This table covers 12 hafnium vacancies. The outward shift of the neighbours and maximum shift of a host atom shown for each were computed with r2SCAN, and the runs were done in VASP.

<table>
<tr><th>crystal</th><th>crystal structure</th><th>defect</th><th>mean outward shift of neighbours (Å)</th><th>max. shift of a host atom (Å)</th></tr>
<tr><td>HfNbO4</td><td>P-42_1m</td><td>Hf vacancy, cell of 23 atoms</td><td>0.176</td><td>0.27</td></tr>
<tr><td>HfZn2</td><td>cubic Laves</td><td>Hf vacancy, cell of 23 atoms</td><td>-0.018</td><td>0.20</td></tr>
<tr><td>Hf2AlPt2Sb</td><td>I-42d</td><td>Hf vacancy, cell of 23 atoms</td><td>-0.012</td><td>0.14</td></tr>
<tr><td>ZrHf3C2N2</td><td>Pmm2</td><td>Hf vacancy (site 2 of 3), cell of 31 atoms</td><td>0.118</td><td>0.13</td></tr>
<tr><td>HfPtSi</td><td>Pnma</td><td>Hf vacancy, cell of 23 atoms</td><td>-0.027</td><td>0.13</td></tr>
<tr><td>ZrHfN2</td><td>P-6m2</td><td>Hf vacancy, cell of 35 atoms</td><td>0.122</td><td>0.13</td></tr>
<tr><td>Ba2HfTiO6</td><td>Fm-3m</td><td>Hf vacancy, cell of 39 atoms</td><td>0.120</td><td>0.12</td></tr>
<tr><td>Hf3CN2</td><td>P-3m1</td><td>Hf vacancy (next to 6 N), cell of 23 atoms</td><td>0.117</td><td>0.12</td></tr>
<tr><td>Hf2CN</td><td>P4/mmm</td><td>Hf vacancy (next to 2 C and 4 N), cell of 31 atoms</td><td>0.111</td><td>0.12</td></tr>
<tr><td>Hf4BC3</td><td>Pm-3m</td><td>Hf vacancy (next to 6 C), cell of 31 atoms</td><td>0.113</td><td>0.11</td></tr>
<tr><td>Hf3TiN4</td><td>Pm-3m</td><td>Hf vacancy, cell of 31 atoms</td><td>0.049</td><td>0.09</td></tr>
<tr><td>HfAl2</td><td>P6_3/mmc</td><td>Hf vacancy, cell of 35 atoms</td><td>0.013</td><td>0.07</td></tr>
</table>

We see no clear trend linking the maximum shift of a host atom to the outward shift of the neighbours in this set. The outward shift of the neighbours is largest for the Hf vacancy in HfNbO4, with 0.176 Å, and smallest for the Hf vacancy in HfPtSi, with -0.027 Å. If we split the table, the 4 crystals that contain carbon come to a mean outward shift of the neighbours of 0.115 Å, compared with 0.053 Å for the remaining ones.